Each of the 13 films with (11-20) faces below appears with its work function and mean nearest-neighbour distance, computed with r2SCAN in VASP.

| crystal | crystal structure | film | work function (eV) | mean nearest-neighbour distance (Å) |
|---|---|---|---|---|
| SnPb2Se3(11-20) | P-3m1 | 6.4 Å | 4.05 | 2.8788 |
| PtRu(11-20) | WC type | 9.6 Å | 4.91 | 2.5979 |
| NiS(11-20) | NiAs type | 5.1 Å | 5.24 | 2.2302 |
| AlCu(11-20) | WC type | 4.1 Å | 4.45 | 2.4466 |
| SrHfB2C2(11-20) | P-3m1 | 7.4 Å | 2.37 | 1.9764 |
| GePbC(11-20) | P-3m1 | 5.8 Å | 4.68 | 1.9959 |
| BaAgF6(11-20) | R-3m | 7.5 Å | 7.86 | 2.0777 |
| Al4CuRu(11-20) | R-3m | 8.1 Å | 4.47 | 2.4524 |
| TiNbC2(11-20) | R-3m | 4.6 Å | 3.90 | 2.1461 |
| TiTaC(11-20) | P3m1 | 4.6 Å | 3.59 | 2.0476 |
| HfBe2(11-20) | P6/mmm | 5.6 Å | 4.38 | 2.3155 |
| ThAl2(11-20) | P6/mmm | 11.0 Å | 4.10 | 2.7959 |
| InAg2Au(11-20) | P3m1 | 9.0 Å | 4.24 | 2.7972 |

At 7.86 eV, the work function of BaAgF6(11-20) is the largest in the table, while SrHfB2C2(11-20) has the smallest, 2.37 eV. In this set of crystals, the work function does not follow the mean nearest-neighbour distance in any clear way. With almost equal mean nearest-neighbour distance, 2.0777 Å for BaAgF6(11-20) and 2.0476 Å for TiTaC(11-20), the two differ clearly in work function: 7.86 eV against 3.59 eV. Averaged over the 4 crystals that contain carbon, the work function is 3.63 eV, compared with 4.86 eV for the rest.